Here are the mean nearest-neighbour distance, density and band gap of 9 crystals that contain chlorine, as obtained from PBEsol calculations with VASP. Unlike the other columns, the mean atomic mass comes from the formula, not from the calculations. Band gaps calculated with PBEsol are usually smaller than measured ones.

| crystal | structure | mean nearest-neighbour distance (Å) | density (g/cm³) | mean atomic mass (u) | band gap (eV) |
|---|---|---|---|---|---|
| GeSnSbCl | Amm2 | 2.890 | 5.9 | 87.14 | 0.000 |
| Cu2BrCl | P-4m2 | 2.325 | 5.0 | 60.61 | 0.502 |
| Cs2BrClO6 | Cm | 1.908 | 4.1 | 47.72 | 4.025 |
| Cs2SnBr2Cl4 | I4/mmm | 2.769 | 3.9 | 76.24 | 1.960 |
| K2PtCl6 | Fm-3m | 2.564 | 3.5 | 54.00 | 1.696 |
| BaCdC2S2N2Cl2 | Pm | 1.864 | 3.3 | 43.68 | 2.477 |
| K2CdCl4 | I4/mmm | 2.703 | 2.7 | 47.49 | 3.222 |
| NaClO4 | F-43m | 1.722 | 2.1 | 20.41 | 4.615 |
| NaH2ClO | Cmcm | 1.490 | 1.8 | 15.29 | 5.094 |

NaH2ClO has the largest band gap in the table at 5.094 eV, and GeSnSbCl the smallest band gap at 0.000 eV. There is a tendency for the band gap to be smaller where the mean atomic mass is higher. Cs2BrClO6 and BaCdC2S2N2Cl2 go against this: the mean atomic mass of Cs2BrClO6 is higher (47.72 u against 43.68 u), yet its band gap is larger (4.025 eV against 2.477 eV). Split the table into the 3 crystals that contain oxygen and the others: the mean band gap is 4.578 eV for the first group and 1.643 eV for the second.